Values of maximum zone-centre phonon frequency without LO shift and mean nearest-neighbour distance are given for 10 crystals of space group R3m that contain nitrogen. They were obtained from MACE-MPA-0 calculations run in MACE.

```
crystal     max. phonon at Γ, no LO shift (cm⁻¹)  mean nearest-neighbour distance (Å)
YSc2In2N5                                    563                                2.316
Ga2In2Sb3N                                   516                                2.478
CaPCN                                       1775                                1.657
CaSbCN                                      1775                                1.748
CaAsCN                                      1820                                1.707
Ti2NbVN4                                     554                                2.106
AlGa7As6N2                                   550                                2.285
B4Sb2AsN                                     926                                1.955
Ti3Nb2C2N3                                   646                                2.162
ZrTi2NbN4                                    539                                2.177
```

No crystal in the table exceeds CaAsCN in maximum zone-centre phonon frequency without LO shift (1820 cm⁻¹), and none falls below Ga2In2Sb3N (516 cm⁻¹). A higher maximum zone-centre phonon frequency without LO shift mostly goes with a smaller mean nearest-neighbour distance in these crystals. Counter to this, YSc2In2N5 combines a higher maximum zone-centre phonon frequency without LO shift than ZrTi2NbN4 (563 cm⁻¹ against 539 cm⁻¹) with a larger mean nearest-neighbour distance (2.316 Å against 2.177 Å). The maximum zone-centre phonon frequency without LO shift shows no steady trend down the group: CaPCN 1775 cm⁻¹, CaAsCN 1820 cm⁻¹, CaSbCN 1775 cm⁻¹.